We have now completed PBEsol calculations in VASP for 11 crystals of space group P3m1, and the table below gives the resulting elastic constant C44 and volume per atom for each of them.

```
crystal,C44 (GPa),volume per atom (Å³)
AlBN2,118.6,8.211
Al3CuPt,73.0,15.349
Mg4SiSnO8,38.9,11.280
SiGe4Sn,37.3,24.139
Al2AsP,33.2,21.653
Ga5InAs6,30.8,23.604
InBSbN,28.4,17.152
Zn3Cd3Se5S,16.3,24.675
Zn2CdHgSe4,15.7,25.423
AlIn2Bi3,14.4,35.851
Cd3HgTe2Se2,12.0,31.322
```

- Looking across the table, the elastic constant C44 and the volume per atom mostly move in opposite directions, so that a higher elastic constant C44 usually comes with a smaller volume per atom.
- This tendency does not hold everywhere. SiGe4Sn has a higher elastic constant C44 than InBSbN (37.3 GPa against 28.4 GPa), yet its volume per atom of 24.139 Å³ is larger than the 17.152 Å³ of InBSbN.
- For the rest of the table the mean elastic constant C44 is 25.6 GPa, whereas for the 4 crystals that contain aluminium it is 59.8 GPa.